**Calculated maximum atomic spin moment and band gap on the k-point mesh of crystals that contain tin**

The calculations used r2SCAN as implemented in VASP 6.6.1. They were carried out for 10 crystals that contain tin. The table gives the resulting maximum atomic spin moment and band gap on the k-point mesh. The geometries come from a prior relaxation with PBE+U. Zero stands for any gap under 0.1 eV. Mean atomic masses come from the formulas alone. No calculation was needed for them. These calculations do not show whether every crystal here can be made. Some of them exist only on paper.

```
crystal       structure  max. spin moment of an atom (μB)  mean atomic mass (u)  gap on the k-point mesh (eV)
NiSnP2O8         Pmc2_1                               1.7                 30.61                           2.2
Li10CoSn3O12         C2                               2.7                 26.02                           1.7
RbCoSnF7           Cmcm                               2.8                 39.61                           1.7
RbCrSn3O8            Cm                               2.9                 47.81                           1.2
MnSnBiO5           C2/m                               1.7                 57.83                           0.8
BaMn3Sn4O12        Im-3                               4.5                 48.45                           0.0
Mn3SnAs4O16          Pm                               4.5                 34.97                           0.0
Cr2SnO4            Ama2                               2.9                 40.96                           0.0
Co3Sn2O8         P2_1/c                               2.9                 41.71                           0.0
Cr2In6SnO8         Immm                               3.6                 61.15                           0.0
```

The maximum atomic spin moment and the band gap on the k-point mesh tend to move in opposite directions. This holds for most entries. RbCoSnF7 does not fit this pattern when set beside MnSnBiO5. Its maximum atomic spin moment is larger, 2.8 μB against 1.7 μB. Its band gap on the k-point mesh is larger, 1.7 eV against 0.8 eV.